### Calculated band gaps for crystals that contain thallium

This table covers 11 crystals that contain thallium. Its columns give the band gaps. The numbers come from r2SCAN calculations run in VASP 6.6.1. The structures used here were not relaxed with the same method. They were relaxed beforehand with PBEsol. The mean atomic mass was not computed by the program. It is simply worked out from the formula.

```
crystal	structure	band gap (eV)	mean atomic mass (u)
NbTl3Se2S2	Fmm2	1.797	116.01
Tl2BiSbSe4	C2/m	0.000	131.92
Cs2Tl2BrCl5	I4mm	0.907	93.17
Rb2TlWF6	Fm-3m	0.000	67.31
In2TlP3	P3m1	0.314	87.82
YTlAgAuO4	P3m1	0.000	82.77
TlBiS2	P6_3/mmc	0.664	119.37
TlSbPBr	R3m	0.000	109.25
NbTlPb2O6	Amm2	1.630	80.77
KMnTlF4	I4mm	1.706	53.49
InTlS2	P6_3/mmc	0.486	95.83
```

Sorting the crystals by mean atomic mass does not sort them by band gap. No clear link between the two appears here.